Calculated density and volume per atom for crystals that contain lead

The table below gives the density and volume per atom of 20 crystals that contain lead, calculated with PBEsol in VASP 6.6.1. Mean atomic masses are included for reference. They are fixed by the composition and do not come from the calculations.

```
crystal             mean atomic mass (u)  density (g/cm³)  volume per atom (Å³)
PbTeI6 (Fm-3m)                       137              4.2                  54.8
PbTe (P6_3/mmc)                      167              6.7                  41.5
PbTeI6 (P1)                          137              5.6                  40.5
CsPbP (P1)                           124              5.2                  39.9
PbSe (zinc blende)                   143              6.1                  39.0
PbTe2 (fluorite)                     154              7.4                  34.7
PbSe2 (rutile)                       122              6.7                  30.4
PbSe (NiAs type)                     143              8.3                  28.7
PbSe2 (fluorite)                     122              7.1                  28.3
ScPbBr5 (P4/mmm)                      93              5.8                  26.6
PbIF (P4/nmm)                        118              7.5                  26.1
PbS (WC type)                        120              7.7                  25.8
Hf2PbSb4 (I4/mmm)                    150              9.9                  25.1
NbPb3 (Cu3Au type)                   179             11.9                  25.0
LiPb (R-3m)                          107              8.2                  21.6
PbO (wurtzite)                       112              8.8                  21.1
NbPb (P4/mmm)                        150             11.9                  21.0
PbO (Cccm)                           112              9.4                  19.7
PbH2 (I4_1/amd)                       70              6.5                  17.8
Pd3PbC (Pm-3m)                       108             11.9                  15.1
```

The density and the volume per atom broadly move in opposite directions: entries whose density is higher mostly have a volume per atom that is smaller. An exception is PbSe (NiAs type) compared with PbH2: although the density of PbSe (NiAs type) is higher (8.3 g/cm³ against 6.5 g/cm³), its volume per atom is larger (28.7 Å³ against 17.8 Å³). PbSe (NiAs type) takes up more volume per atom than PbH2, yet its atoms weigh 143 u on average against 70 u. This heavier mean mass accounts for its greater density. If the table is divided according to whether the crystals contain tellurium, the 4 that do have a mean volume per atom of 42.9 Å³ and the rest 25.7 Å³. Of the crystals listed, PbTeI6 (Fm-3m) has the largest volume per atom, at 54.8 Å³, and Pd3PbC the smallest volume per atom, at 15.1 Å³.